Density, volume per atom and formation energy for crystals that contain silver

The following table gives density, volume per atom and formation energy for 14 crystals that contain silver. These are calculated values, obtained with UPET at the PET-OMAD-S level.

| crystal | structure | density (g/cm³) | volume per atom (Å³) | formation energy (eV/atom) |
|---|---|---|---|---|
| NbAg | R-3m | 9.79 | 17.04 | 0.245 |
| InCuAg2 | P3m1 | 9.69 | 16.88 | 0.112 |
| Cu6Ag | C2/m | 9.57 | 12.12 | 0.049 |
| AlAg6Sb | Pmm2 | 9.47 | 17.44 | -0.015 |
| AgP2 | P2_1/c | 5.13 | 18.31 | -0.028 |
| GaAgTe2 | F-43m | 5.88 | 30.56 | -0.123 |
| MgAg2 | Cmcm | 7.73 | 17.19 | -0.191 |
| NaAg2SbS4 | I-42m | 4.14 | 24.52 | -0.330 |
| Li2AgBi | F-43m | 7.23 | 18.98 | -0.376 |
| AgGaS2 | Amm2 | 4.68 | 21.44 | -0.390 |
| SrAgAs | P4_2/mmc | 4.86 | 30.78 | -0.512 |
| Rb5AgTe3 | P-62m | 3.59 | 47.20 | -0.758 |
| CsKAgBiI6 | F-43m | 4.92 | 42.19 | -0.945 |
| CsKAgBiBr6 | F-43m | 4.63 | 34.70 | -1.194 |

At the top of the range for volume per atom is Rb5AgTe3, with 47.20 Å³. At the bottom is Cu6Ag, with 12.12 Å³. Crystals whose volume per atom is larger mostly show a lower formation energy. Compare GaAgTe2 with Li2AgBi: volume per atom 30.56 Å³ against 18.98 Å³, formation energy -0.123 eV/atom against -0.376 eV/atom. Here the larger volume per atom comes with a higher formation energy, contrary to the tendency.